Calculated mean nearest-neighbour distance and density of crystals of space group C222

The table lists the mean nearest-neighbour distance and density of 10 crystals of space group C222, calculated with r2SCAN in the unnamed plane-wave code. Unlike the other columns, the mean atomic mass is not calculated but taken from the formula.

| crystal | mean atomic mass (u) | mean nearest-neighbour distance (Å) | density (g/cm³) |
|---|---|---|---|
| TiSi2O6 | 22.23 | 1.63 | 2.4 |
| ZrSi2O6 | 27.04 | 1.65 | 2.6 |
| HfSi2O6 | 36.74 | 1.65 | 3.6 |
| Al2Ga4As5P | 61.54 | 2.42 | 4.6 |
| Cd6TeSeS4 | 84.11 | 2.59 | 5.1 |
| ZrTi2NbSi6Ge2 | 49.47 | 2.59 | 5.4 |
| TaVSi4 | 57.37 | 2.51 | 7.0 |
| V2Zn5In | 67.95 | 2.69 | 7.2 |
| Ta2NbSi2Ge4 | 89.06 | 2.61 | 9.5 |
| TaW2Ge6 | 109.38 | 2.63 | 11.8 |

The mean nearest-neighbour distance is largest for V2Zn5In (2.69 Å) and smallest for TiSi2O6 (1.63 Å). For most crystals in the table, a larger mean nearest-neighbour distance corresponds to a higher density. One exception is Cd6TeSeS4. Its mean nearest-neighbour distance is larger than that of TaVSi4 (2.59 Å against 2.51 Å), but its density, 5.1 g/cm³, is lower than that of TaVSi4, 7.0 g/cm³. Cd6TeSeS4 and Ta2NbSi2Ge4 have nearly the same mean nearest-neighbour distance (2.59 Å and 2.61 Å) but clearly different densities (5.1 g/cm³ and 9.5 g/cm³).